# Point defects in crystals that contain tin: distance to the site's neighbours, substitution energy and maximum gap near the Fermi level

We tabulate the distance to the site's neighbours, substitution energy and maximum gap near the Fermi level for 8 point defects in crystals that contain tin. Every entry was calculated. The method is r2SCAN, and the program is the unnamed code.

| crystal | crystal structure | defect | mean distance to neighbours (Å) | substitution energy (eV) | max. gap near the Fermi level (eV) |
|---|---|---|---|---|---|
| Sn3N4 | P31c | O-doped, cell of 28 atoms | 2.0861 | -2.3 | 0.389 |
| SnO2 | Pbcn | Cd-doped, cell of 24 atoms | 2.1685 | 5.8 | 1.514 |
| Cu2ZnSnS4 | I-42m | Ru-doped, cell of 40 atoms | 2.2572 | 2.8 | 0.275 |
| MgScGaSnN4 | Pm | S-doped, cell of 32 atoms | 2.4411 | 0.1 | 1.637 |
| ZnSnAs2 | I-42d | P-doped, cell of 32 atoms | 2.4693 | 0.0 | 0.376 |
| CdCu2SnSe4 | I-42m | Bi-doped, cell of 32 atoms | 2.7624 | 1.0 | 0.311 |
| MgSnAsP | I2_12_12_1 | Ca-doped, cell of 40 atoms | 2.7942 | -0.4 | 1.362 |
| ThPdSn | half-Heusler | Zr-doped, cell of 24 atoms | 2.8034 | 0.6 | 0.442 |

Of all crystals here, S-doped MgScGaSnN4 has the largest maximum gap near the Fermi level. Its value is 1.637 eV. The smallest maximum gap near the Fermi level is that of Ru-doped Cu2ZnSnS4, at 0.275 eV. Knowing the substitution energy does not help to predict the maximum gap near the Fermi level for these crystals. Defects are taken as neutral. The reference for exchanged atoms is the pure elements.